In the following table, 11 films with (001) faces that contain oxygen are compared by their band gap and ionisation energy, as calculated with PBE in VASP.

| crystal | crystal structure | film | band gap (eV) | ionisation energy (eV) |
|---|---|---|---|---|
| HfO2(001) | rutile | 8.1 Å | 3.18 | 5.217 |
| WPbO4(001) | I4_1/a | 9.2 Å | 3.25 | 7.260 |
| Hf5Se2O8(001) | – | 13 Å, Se at the surface | 2.18 | 6.212 |
| HfTiO4(001) | C2/m | 13.0 Å | 3.06 | 8.429 |
| PbCO3(001) | Pnma | 12.8 Å | 3.25 | 5.900 |
| HfSnO4(001) | P2_1/c | 8.1 Å | 2.20 | 6.537 |
| CrO2(001) | P4_2/mnm | 4.4 Å | 0.49 | 6.423 |
| ZrHfO4(001) | P2_1/c | 5.4 Å | 3.49 | 6.680 |
| SiGeO4(001) | P2/c | 9.3 Å | 3.20 | 7.409 |
| ScAlO3(001) | C2/m | 5.8 Å | 3.40 | 6.500 |
| MgTa2O6(001) | P4_2/mnm | 13.9 Å | 2.75 | 7.473 |

No clear relation between the ionisation energy and the band gap is apparent in this table. The largest band gap belongs to ZrHfO4(001) (3.49 eV), the smallest to CrO2(001) (0.49 eV).